Using HSE06 in VASP, we calculated the minimum direct gaps of 9 crystals of space group I-42d, and the results are listed below. Before these calculations, the crystal structures were relaxed with PBE. For mean atomic mass, the formula is all that is needed, so this column is not a calculated property.

| crystal | minimum direct gap (eV) | mean atomic mass (u) |
|---|---|---|
| GaCuTe2 | 1.1 | 97 |
| SiS2 | 4.4 | 31 |
| Ge2SiN4 | 4.0 | 33 |
| BeSiN2 | 4.8 | 16 |
| LiGaTe2 | 2.4 | 83 |
| La2CdTe4 | 1.2 | 129 |
| AlCuS2 | 3.0 | 39 |
| LiCuH2 | 3.8 | 18 |
| AlAgSe2 | 2.2 | 73 |

Of all entries, BeSiN2 has the largest minimum direct gap at 4.8 eV, and GaCuTe2 has the smallest minimum direct gap at 1.1 eV. In most cases, the crystals with a higher mean atomic mass show a smaller minimum direct gap. Exceptions exist. For SiS2, the mean atomic mass is 31 u and the minimum direct gap 4.4 eV, for LiCuH2 they are 18 u and 3.8 eV, so the mean atomic mass of SiS2 is higher while its minimum direct gap is larger. Of the crystals listed, 3 contain tellurium. Their mean minimum direct gap is 1.6 eV, while the others have a mean of 3.7 eV.